This table gives calculated values of the maximum atomic spin moment and maximum gap near the Fermi level for 9 point defects in crystals that contain oxygen. The calculations used OFR2 and were carried out in VASP. The calculations rest on crystal structures obtained beforehand by relaxation with r2SCAN.

```
crystal   crystal structure                       defect  max. spin moment of an atom (μB)  max. gap near the Fermi level (eV)
ZnSnO3                  R3c   Ag-doped, cell of 40 atoms                               0.4                               0.411
PbTiO3                 P4mm   As-doped, cell of 30 atoms                               0.3                               0.815
SrTiO3               I4/mcm   Mn-doped, cell of 40 atoms                               2.6                               1.645
KBi2SbO6                 R3  K vacancy, cell of 39 atoms                               0.2                               2.200
ScVO4              I4_1/amd   Hf-doped, cell of 48 atoms                               0.1                               2.741
YVO4               I4_1/amd   Ge-doped, cell of 36 atoms                               0.2                               2.944
Ba2ZrO4              I4/mmm   Sc-doped, cell of 35 atoms                               0.1                               3.309
TaInO4                 P2/c                       25% Zn                               0.1                               3.714
ScTaO4                 P2/c                       25% Hf                               0.1                               4.060
```

Crystals with a larger maximum gap near the Fermi level generally have a smaller maximum atomic spin moment, although the relation is not strict. One deviation concerns Mn-doped SrTiO3 and Ag-doped ZnSnO3. The maximum gap near the Fermi level is larger for Mn-doped SrTiO3, at 1.645 eV against 0.411 eV, but the maximum atomic spin moment of Mn-doped SrTiO3, 2.6 μB, is larger than that of Ag-doped ZnSnO3, 0.4 μB.